# Table of densities of states near the Fermi level for crystals of space group Cm

Calculated densities of states near the Fermi level (method WC, code Quantum ESPRESSO) are tabulated for 9 crystals of space group Cm. The crystal structures had been relaxed beforehand with r2SCAN. No calculation is involved in the mean atomic mass. It is fixed by the formula.

| crystal | mean atomic mass (u) | DOS within 0.2 eV of the Fermi level (states/eV per atom) |
|---|---|---|
| Al4AsN3 | 28 | 0.05 |
| SiGe2C | 46 | 0.17 |
| Ta5WN3 | 126 | 0.46 |
| Al4SbN3 | 34 | 0.25 |
| Zr2VWN4 | 59 | 0.41 |
| TaW3Mo2 | 154 | 0.42 |
| Ta5VN3 | 111 | 0.41 |
| TiTa5N3 | 111 | 0.31 |
| SiPb2C | 114 | 0.36 |

In the table, Al4AsN3 has the lowest density of states near the Fermi level, 0.05 states/eV per atom, and Ta5WN3 the highest, 0.46 states/eV per atom. The mean atomic mass follows the density of states near the Fermi level in most cases: a higher density of states near the Fermi level, a higher mean atomic mass. Compare Zr2VWN4 and TiTa5N3: density of states near the Fermi level 0.41 states/eV per atom and 0.31 states/eV per atom, mean atomic mass 59 u and 111 u. Despite the higher density of states near the Fermi level, Zr2VWN4 has the lower mean atomic mass.